This log entry collects the net spin moments per atom of 12 crystals of space group P-3m1, calculated at the PBE level in FLEUR. Mean atomic mass comes from the chemical formula, not from the calculations.

| crystal | mean atomic mass (u) | net moment per atom (μB) |
|---|---|---|
| MnCrBi2 | 131 | 1.7 |
| MnCrSb2 | 88 | 1.4 |
| MnCrAs2 | 64 | 1.3 |
| MnFe2Ni9 | 58 | 1.2 |
| FeNi2Pt | 92 | 1.1 |
| AlCo3 | 51 | 1.0 |
| CrCuS2 | 45 | 0.7 |
| Hf4Cr2CN | 105 | 0.6 |
| MnCrP2 | 42 | 0.3 |
| VWSb2 | 120 | 0.2 |
| NiCu3Ir2 | 106 | 0.2 |
| WMoSb2 | 131 | 0.0 |

Looking down the net spin moment per atom column, the values run from 0.0 μB for WMoSb2 to 1.7 μB for MnCrBi2. No clear relation between mean atomic mass and net spin moment per atom shows up in this table. Down one group of the periodic table: MnCrP2 0.3 μB, MnCrAs2 1.3 μB, MnCrSb2 1.4 μB, MnCrBi2 1.7 μB. The net spin moment per atom goes up with each step. Averaged over the 5 crystals that contain manganese, the net spin moment per atom is 1.2 μB. The remaining crystals average 0.5 μB.